The table lists estimated Vickers hardness, lattice parameter c, elastic constant C33 and longitudinal speed of sound for 6 crystals of space group I-42m, all calculated with r2SCAN in VASP.

| crystal | estimated Vickers hardness (GPa) | c (Å) | C33 (GPa) | longitudinal speed of sound (km/s) |
|---|---|---|---|---|
| In4AsP3 | 5.0 | 11.908 | 94.1 | 4.718 |
| Ga4AsP3 | 8.4 | 10.999 | 135.6 | 5.959 |
| Si7Sn | 9.2 | 11.139 | 149.0 | 7.478 |
| Al4AsP3 | 7.6 | 11.041 | 132.9 | 7.537 |
| Si7Ge | 10.3 | 10.934 | 164.2 | 8.231 |
| Si7C | 12.8 | 10.242 | 202.0 | 9.554 |

The highest longitudinal speed of sound in the table is that of Si7C (9.554 km/s), the lowest that of In4AsP3 (4.718 km/s). Where the lattice parameter c is larger, the longitudinal speed of sound tends to be lower.

The trend fails for Si7Sn and Ga4AsP3. Although the lattice parameter c of Si7Sn is larger (11.139 Å, against 10.999 Å), its longitudinal speed of sound is higher, at 7.478 km/s against 5.959 km/s. The 3 crystals that contain silicon have a mean longitudinal speed of sound of 8.421 km/s, the others one of 6.071 km/s.